Band gap and mean nearest-neighbour distance calculated for crystals that contain gallium

Calculations with r2SCAN, run in VASP, gave the band gap and mean nearest-neighbour distance of 12 crystals that contain gallium, which are listed in the table.

```
crystal             band gap (eV)  mean nearest-neighbour distance (Å)
GaHg3 (P6_3/mmc)             0.00                                3.114
Th3AlGa2Rh3 (Amm2)           0.00                                2.783
LiGaAg2 (Heusler)            0.00                                2.727
Zn2GaPt (F-43m)              0.00                                2.660
AlGa5Sb6 (C222)              0.60                                2.658
GaPt2 (P-62m)                0.00                                2.629
Ga3InSb3As (Amm2)            0.00                                2.620
Ga2In2Sb3As (Pm)             0.00                                2.611
GaInAsP (P3m1)               0.27                                2.479
GaCuHg2S4 (I-4)              0.18                                2.363
GaSiP (R3m)                  1.25                                2.325
GaIn4BN6 (Cm)                0.93                                1.870
```

- In this set, the mean nearest-neighbour distance was largest for GaHg3, with 3.114 Å, and smallest for GaIn4BN6, with 1.870 Å.
- Across the table, the band gap was generally smaller for crystals whose mean nearest-neighbour distance was larger.
- AlGa5Sb6 did not follow this tendency. Its mean nearest-neighbour distance was larger than that of Ga2In2Sb3As (2.658 Å against 2.611 Å), yet its band gap was larger, at 0.60 eV against 0.00 eV.